**Calculated values of defect formation energy and maximum shift of a host atom for point defects in crystals that contain fluorine**

For 15 point defects in crystals that contain fluorine, we calculated the defect formation energy and maximum shift of a host atom with PET-OMat-S, using UPET 0.3.1. The results are given below.

\begin{tabular}{lrrrr}
\hline
crystal & crystal structure & defect & defect formation energy (eV) & max. shift of a host atom (Å) \\
\hline
CsCdF3 & cubic perovskite & Cu interstitial, cell of 41 atoms & 2.808 & 0.44 \\
BaAlBO3F2 & P-62c & Al vacancy, cell of 47 atoms & 11.761 & 0.30 \\
Rb2Zr3OF12 & R-3m & Rb interstitial, cell of 37 atoms & -0.442 & 0.84 \\
RbF & rock salt & F vacancy, cell of 31 atoms & 0.476 & 0.10 \\
Cs3AlF6 & Fm-3m & Al vacancy, cell of 39 atoms & 16.329 & 0.36 \\
CaF2 & fluorite & Cu interstitial, cell of 25 atoms & 5.255 & 0.10 \\
BaZnAsF & P4/nmm & Zn vacancy, cell of 31 atoms & 1.760 & 0.16 \\
Na2BrF & R-3m & Na vacancy, cell of 51 atoms & 2.318 & 0.29 \\
Cu2NF & P-4m2 & N vacancy, cell of 31 atoms & -1.811 & 0.52 \\
MgF2 & rutile & F vacancy, cell of 23 atoms & 1.604 & 0.05 \\
Cs2SiF6 & Fm-3m & Cs vacancy, cell of 35 atoms & 4.851 & 0.12 \\
LiF & rock salt & F interstitial, cell of 33 atoms & 7.574 & 0.90 \\
Ba3CaCl4F4 & I4mm & Cl vacancy (13-fold site), cell of 23 atoms & 4.511 & 0.44 \\
NaBiBr2F2 & P4mm & Br-on-Na antisite, +2\% biaxial strain in the (001) plane, cell of 24 atoms & 5.271 & 0.33 \\
MgZnF4 & Cmmm & H interstitial, −2\% biaxial strain in the (001) plane, cell of 25 atoms & 2.945 & 0.27 \\
\hline
\end{tabular}

The maximum shift of a host atom spans from 0.05 Å for the F vacancy in MgF2 to 0.90 Å for the F interstitial in LiF. Across these crystals, the defect formation energy does not follow the maximum shift of a host atom in any clear way.

Each defect is neutral, and its energy refers to exchange of atoms with the pure elements.